Below are the maximum shift of a host atom and defect formation energy of 13 point defects in crystals that contain nitrogen. All values were calculated with PBEsol in the unnamed plane-wave code.

```
crystal,crystal structure,defect,max. shift of a host atom (Å),defect formation energy (eV)
GaAlN2,Cm,"Ga-on-Al antisite (site 2 of 3), cell of 36 atoms",0.05,1.8
Sc2GaIn2N5,Cm,"In-on-Sc antisite (site 1 of 2), cell of 30 atoms",0.07,4.5
Y3Sc4InN8,Pmmm,"Y-on-Sc antisite, cell of 32 atoms",0.09,0.2
RuMo2N3,Cmc2_1,"N vacancy (next to 5 Mo and 1 Ru), cell of 35 atoms",0.10,1.5
ZrHfN2,Pm,"Hf vacancy (site 1 of 3), cell of 23 atoms",0.11,3.1
ZrTi4N5,I4/m,"N vacancy (next to 5 Ti and 1 Zr), cell of 29 atoms",0.11,2.9
Sc8ZrN6,R-3,"Sc vacancy (6-fold site), cell of 29 atoms",0.16,4.7
Th2SeN2,I4/mmm,"Th vacancy, cell of 24 atoms",0.17,12.1
Nb2CN,Pmm2,"Nb vacancy (next to 4 C and 2 N), cell of 31 atoms",0.18,4.8
SiGeSnN4,Pm,"Sn-on-Ge antisite (site 1 of 2), cell of 28 atoms",0.24,1.5
Mg3ZnSi4N8,P1,"N interstitial, cell of 33 atoms",0.73,4.3
Al4PN3,P-43m,"H interstitial, cell of 65 atoms",0.94,-0.2
Y2GaInN4,R-3m,"Y interstitial, cell of 33 atoms",4.64,1.1
```

The smallest maximum shift of a host atom in the table belonged to the Ga-on-Al antisite in GaAlN2 (0.05 Å), the largest to the Y interstitial in Y2GaInN4 (4.64 Å). We saw no clear link between the defect formation energy and the maximum shift of a host atom of these crystals. For the crystals that contain indium, 3 in all, the mean maximum shift of a host atom came to 1.60 Å. The others averaged 0.28 Å.

All defects were treated as neutral, with energies referred to exchange of atoms with the pure elements.